## Formation energy and mean nearest-neighbour distance in a set of crystals that contain silicon

Here we have calculated the formation energy and mean nearest-neighbour distance for 10 crystals that contain silicon, using r2SCAN as the method and VASP as the program, and collected the results in a table.

| crystal | structure | formation energy (eV/atom) | mean nearest-neighbour distance (Å) |
|---|---|---|---|
| HfSiO4 | P2 | -3.2791 | 1.7019 |
| Si3Ge | R3m | 0.0094 | 2.3647 |
| La6Ag2SiGeS14 | P3 | -1.8304 | 2.4496 |
| MgIr2Si | Heusler | -0.6134 | 2.5898 |
| SiS2 | C2 | -0.5925 | 2.1303 |
| SiTe2 | P4_12_12 | -0.0223 | 2.5134 |
| Si3CN4 | Pm | -0.5158 | 1.6351 |
| Cs4Si3S3 | Fmm2 | -0.6304 | 2.7614 |
| Si5SnC6 | Pm | -0.1025 | 1.8962 |
| NiPd2RuSi4 | Pm | -0.5423 | 2.3684 |

Reading down the column, we find that the mean nearest-neighbour distance is largest for Cs4Si3S3, at 2.7614 Å, and smallest for Si3CN4, at 1.6351 Å. Knowing the formation energy of a crystal in this table does not tell us much about its mean nearest-neighbour distance, since the two show no clear relation here.